Maximum atomic spin moment and change in volume per atom of point defects in crystals that contain nickel

The table below lists the maximum atomic spin moment and change in volume per atom of 11 point defects in crystals that contain nickel, all calculated with PBEsol in VASP 6.6.1.

```
crystal     crystal structure                                            defect  max. spin moment of an atom (μB)  change in volume (%)
FeCoNiPd                 Pmmm                                            25% Ag                             2.884                   3.0
Fe3CoNi2                 P3m1                                            25% Pt                             2.711                   4.4
Co5Ni4Pd                 P3m1                                          8.33% Fe                             2.534                   0.1
Fe2CoNi                P4/mmm                                          12.5% Ga                             2.427                   0.2
FeCo4Ni                  P3m1  6.25% Ga, +1% biaxial strain in the (0001) plane                             2.356                   0.5
HfTi2NiSi4                 Pm                                            25% Mn                             1.881                  −2.3
NiO                      R-3m                        Ge-doped, cell of 64 atoms                             1.280                   2.1
AlNi                     R-3m                                            25% Co                             0.369                  −0.5
CoNi3B2                  Fmm2                                          8.33% Cu                             0.368                   0.5
Ni                        fcc                                           6.25% W                             0.367                   2.7
Ti2Ni            antifluorite                        Ag-doped, cell of 24 atoms                             0.076                   2.6
```

For this set of crystals there is no obvious connection between the change in volume per atom and the maximum atomic spin moment.